**Calculated maximum atomic spin moment and gap between filled and empty levels of point defects in crystals that contain oxygen**

Each row gives one of 13 point defects in crystals that contain oxygen. The columns hold the maximum atomic spin moment and gap between filled and empty levels, as calculated with PBE+U in SIESTA. PBE was used for the preceding structure relaxation.

| crystal | crystal structure | defect | max. spin moment of an atom (μB) | gap between filled and empty levels (eV) |
|---|---|---|---|---|
| LiNbMnO4 | P4_322 | Li vacancy, cell of 27 atoms | 4.55 | 0.00 |
| LiSiNO | Pca2_1 | Mn-doped, cell of 32 atoms | 4.14 | 0.55 |
| AlFeBi2O6 | R3 | Cd-doped, cell of 30 atoms | 4.14 | 0.00 |
| SrTiO3 | cubic perovskite | Fe-doped, cell of 40 atoms | 3.75 | 0.00 |
| Cu2O | Pn-3m | Co-doped, cell of 24 atoms | 2.09 | 0.12 |
| K2TaNbO6 | Fm-3m | Ru-doped, cell of 40 atoms | 1.67 | 0.26 |
| YNiO3 | Pnma | Y vacancy, cell of 39 atoms | 1.13 | 0.00 |
| BaSrTi2O6 | R3m | Ti vacancy (site 1 of 2), cell of 29 atoms | 0.85 | 0.00 |
| NaTi2BiO6 | C2/m | F-doped, cell of 30 atoms | 0.57 | 0.36 |
| MgGa2O4 | spinel | Cu-doped, cell of 28 atoms | 0.55 | 0.00 |
| Sr5ZrTi4O15 | R-3m | Ti vacancy (site 2 of 2), cell of 24 atoms | 0.54 | 0.00 |
| ZnBeO2 | I-42d | Au-doped, cell of 32 atoms | 0.33 | 0.25 |
| BiVO4 | I4_1/amd | V vacancy, cell of 35 atoms | 0.28 | 0.00 |

The maximum atomic spin moment ranges from 0.28 μB for the V vacancy in BiVO4 to 4.55 μB for the Li vacancy in LiNbMnO4. No clear link between maximum atomic spin moment and gap between filled and empty levels appears here.